For this part of the work we calculated the formation energy, density and mean nearest-neighbour distance of 14 crystals that contain bromine, using r2SCAN+D3(BJ) as implemented in GPAW, and the results are collected in the table below. The mean atomic mass in the table is not a result of the calculations but follows directly from the formula.

```
crystal	structure	mean atomic mass (u)	formation energy (eV/atom)	density (g/cm³)	mean nearest-neighbour distance (Å)
Bi4I3Br	Cm	162.07	-0.554	6.8	3.04
CsPbI2Br	P4/mmm	134.76	-1.466	4.8	3.31
Au2BrCl	P4/mmm	127.32	0.195	10.2	2.96
CsPbIBr2	P4/mmm	125.36	-1.553	4.7	3.24
CsSnI2Br	P4/mmm	117.06	-1.352	4.3	3.25
WAsBr	P6_3mc	112.89	-0.109	9.0	2.57
CsGeI2Br	P4/mmm	107.85	-1.219	4.6	3.10
SnSbBr	P3m1	106.79	-0.214	5.5	2.94
Cd2AsBr	R3m	94.91	-0.452	5.2	2.62
TiPbBr6	P312	91.81	-1.423	4.6	2.58
SnAsBr	P3m1	91.18	-0.324	5.3	2.76
CdBr2	R-3m	90.74	-1.240	5.2	2.78
BeBr2	Ibam	56.27	-1.322	3.5	2.19
BeBrCl	Ima2	41.46	-1.484	2.9	2.08
```

The formation energy ranges from −1.553 eV/atom for CsPbIBr2 up to 0.195 eV/atom for Au2BrCl. There is a general tendency for the density to be higher where the formation energy is higher, even if not every crystal follows it. This tendency does not hold everywhere. BeBr2 has a higher formation energy than CsPbIBr2 (−1.322 eV/atom against −1.553 eV/atom), yet its density of 3.5 g/cm³ is lower than the 4.7 g/cm³ of CsPbIBr2. For the rest of the table the mean formation energy is −1.057 eV/atom, whereas for the 3 crystals that contain arsenic it is −0.295 eV/atom.